# Band gap, electron affinity and ionisation energy for a set of films with (11-20) faces that contain tin

The table lists band gap, electron affinity and ionisation energy for 18 films with (11-20) faces that contain tin, calculated with r2SCAN in VASP. The geometries were taken from a previous relaxation with PBE.

| crystal | crystal structure | film | band gap (eV) | electron affinity (eV) | ionisation energy (eV) |
|---|---|---|---|---|---|
| Si2GeSn(11-20) | P3m1 | 6.2 Å, H-capped | 2.24 | 3.007 | 5.251 |
| Rb2SnF6(11-20) | P-3m1 | 9.3 Å | 5.74 | 2.888 | 8.631 |
| BaSnF6(11-20) | R-3 | 11.4 Å | 5.79 | 3.933 | 9.722 |
| SnPb4Se5(11-20) | R-3m | 4.4 Å | 1.63 | 3.239 | 4.871 |
| Sn3Te2Se(11-20) | P-3m1 | 4.5 Å | 1.19 | 3.703 | 4.896 |
| Si3Sn(11-20) | R3m | 12.2 Å, H-capped | 1.11 | 3.565 | 4.676 |
| Ge2SnTeSe2(11-20) | P3m1 | 8.3 Å | 0.96 | 4.062 | 5.019 |
| GeSnSe2(11-20) | R3m | 8.2 Å | 1.06 | 3.951 | 5.014 |
| Si3SnC4(11-20) | R3m | 8.1 Å | 0.24 | 4.849 | 5.093 |
| GeSn(11-20) | R-3m | 4.4 Å, H-capped | 1.62 | 3.525 | 5.147 |
| SnPb2SeS2(11-20) | P3m1 | 4.3 Å | 1.67 | 3.156 | 4.822 |
| SnPbTeS(11-20) | R3m | 8.8 Å | 1.16 | 3.571 | 4.728 |
| SnGeSiC(11-20) | P3m1 | 7.5 Å | 0.33 | 4.400 | 4.732 |
| Sn2Pb3SeS4(11-20) | R3m | 8.5 Å | 1.32 | 3.315 | 4.631 |
| SnPbSe2(11-20) | R-3m | 8.7 Å | 1.11 | 3.621 | 4.730 |
| Si2Ge3Sn(11-20) | P3m1 | 8.2 Å, H-capped | 1.38 | 3.344 | 4.726 |
| SnPbO2(11-20) | R3m | 7.6 Å | 1.63 | 3.200 | 4.835 |
| SnPbSeS(11-20) | R3m | 8.5 Å | 1.27 | 3.426 | 4.691 |

Electron affinity and band gap tend to move in opposite directions here. Crystals with a larger electron affinity mostly show a smaller band gap. The tendency does not hold for BaSnF6(11-20) compared with Sn2Pb3SeS4(11-20). With electron affinity values of 3.933 eV and 3.315 eV, their band gaps are 5.79 eV and 1.32 eV, so the band gap of BaSnF6(11-20) is larger.

With almost equal electron affinity values, 3.933 eV for BaSnF6(11-20) and 3.951 eV for GeSnSe2(11-20), the two differ clearly in band gap: 5.79 eV against 1.06 eV. The band gap ranges from 0.24 eV for Si3SnC4(11-20) to 5.79 eV for BaSnF6(11-20).